Computed maximum atomic spin moment and maximum gap near the Fermi level across point defects in crystals that contain oxygen

Listed here are 13 point defects in crystals that contain oxygen with their maximum atomic spin moment and maximum gap near the Fermi level, each obtained from an MS0 calculation in VASP. Before these calculations, all structures were relaxed with r2SCAN.

```
crystal	crystal structure	defect	max. spin moment of an atom (μB)	max. gap near the Fermi level (eV)
ZrSiO4	I4_1/a	In-doped, cell of 60 atoms	0.1	4.674
NbInO4	P2/c	Zn-doped, cell of 24 atoms	0.1	3.579
Sr3V2O8	R-3m	Lu-doped, cell of 26 atoms	0.9	3.226
In2Si2O7	C2/m	Ti-doped, cell of 44 atoms	0.9	2.975
LaAlO3	R-3c	Ti-doped, cell of 40 atoms	0.9	2.323
KNbO3	Amm2	Ge-doped, cell of 40 atoms	0.1	2.251
Mg6NiO8	Fm-3m	Mg interstitial, cell of 31 atoms	0.9	1.898
LiNbO3	R3c	12.5% K	0.7	1.689
SrTiO3	cubic perovskite	Ir-doped, cell of 40 atoms	0.6	1.334
Ta2O5	Cmmm	12.5% Pd	0.3	1.127
Cd2SnO4	Pbam	Ag-doped, cell of 28 atoms	0.4	0.614
BiSeO	I4/mmm	P-doped, cell of 30 atoms	0.2	0.350
Cd6SnO8	Fm-3m	O interstitial, cell of 31 atoms	0.0	0.245
```

Across these crystals, maximum atomic spin moment does not follow maximum gap near the Fermi level in any obvious way.